## Crystals of space group P2_1/c compared by minimum optical phonon frequency, minimum direct gap and formation energy

I calculated the minimum optical phonon frequency, minimum direct gap and formation energy for 13 crystals of space group P2_1/c with rVV10, using the unnamed code, and put the results in the table below.

```
crystal  min. optical phonon at Γ (cm⁻¹)  minimum direct gap (eV)  formation energy (eV/atom)
H3SeC4                              31.9                    2.323                       0.077
H4C5                                59.0                    3.024                      −0.102
C5Br4                               20.7                    1.731                       0.062
SiHCl2                              36.0                    4.405                      −0.862
CdH6C2                              26.1                    3.608                      −0.053
PbHCl2                              26.0                    1.223                      −0.663
ZnPb2H6                            −75.1                    1.674                       0.329
H2SeC4N                             33.8                    2.611                       0.093
H3CF                                36.3                    6.776                      −0.622
C5Cl4                               18.1                    2.074                      −0.115
H3C4S                               35.4                    2.515                      −0.024
H3C4O                               41.5                    2.676                      −0.201
TeH3C4                              29.6                    1.755                       0.151
```

There is a general tendency for the minimum direct gap to be larger where the minimum optical phonon frequency is higher, with some exceptions. A case that breaks the pattern is H3C4S. Its minimum optical phonon frequency is higher than that of CdH6C2 (35.4 cm⁻¹ vs. 26.1 cm⁻¹), and still its minimum direct gap is smaller, 2.515 eV against 3.608 eV for CdH6C2.

Likewise for H4C5 and SiHCl2, the minimum optical phonon frequency is higher for H4C5 (59.0 cm⁻¹, compared with 36.0 cm⁻¹ for SiHCl2), and still the minimum direct gap of H4C5 is smaller (3.024 eV, compared with 4.405 eV). The minimum direct gap ranges from 1.223 eV for PbHCl2 up to 6.776 eV for H3CF. A similar minimum optical phonon frequency doesn't mean a similar minimum direct gap here. SiHCl2 and H3CF have 36.0 cm⁻¹ and 36.3 cm⁻¹, but 4.405 eV and 6.776 eV. Quick note on reading the table: a negative frequency there is really an imaginary one, and it means the structure is not stable in this form.